**Calculated ionisation energy and surface energy of films with (11-20) faces that contain chlorine**

None of the numbers below were measured. The ionisation energy and surface energy of these 9 films with (11-20) faces that contain chlorine were calculated with PBEsol in GPAW 26.7.0.

| crystal | crystal structure | film | ionisation energy (eV) | surface energy (J/m²) |
|---|---|---|---|---|
| YZrHCl(11-20) | R3m | 7.0 Å | 2.928 | 0.759 |
| Na2HCl(11-20) | R-3m | 7.4 Å | 4.778 | 0.320 |
| Mg2PCl(11-20) | P-6m2 | 6.7 Å | 4.925 | 0.354 |
| ZnCdNCl(11-20) | R3m | 6.9 Å | 5.118 | 0.371 |
| Tl2BrCl(11-20) | R-3m | 6.8 Å | 5.199 | 0.217 |
| Mg2AsCl(11-20) | R3m | 8.7 Å | 5.286 | 0.304 |
| Li2HCl(11-20) | R-3m | 11.6 Å | 5.341 | 0.327 |
| LiCuBrCl(11-20) | P3m1 | 5.8 Å | 5.359 | 0.081 |
| Na3YCl6(11-20) | R-3 | 7.0 Å | 7.111 | 0.272 |

No crystal in the table exceeds the ionisation energy of Na3YCl6(11-20), at 7.111 eV, and none falls below that of YZrHCl(11-20), at 2.928 eV. The ionisation energy generally moves against the surface energy. Crystals with a higher surface energy mostly show a lower ionisation energy, even if not all of them do. The trend does not hold for ZnCdNCl(11-20) and Na2HCl(11-20). With 0.371 J/m² against 0.320 J/m², ZnCdNCl(11-20) is the one whose surface energy is higher, but its ionisation energy is higher (5.118 eV against 4.778 eV).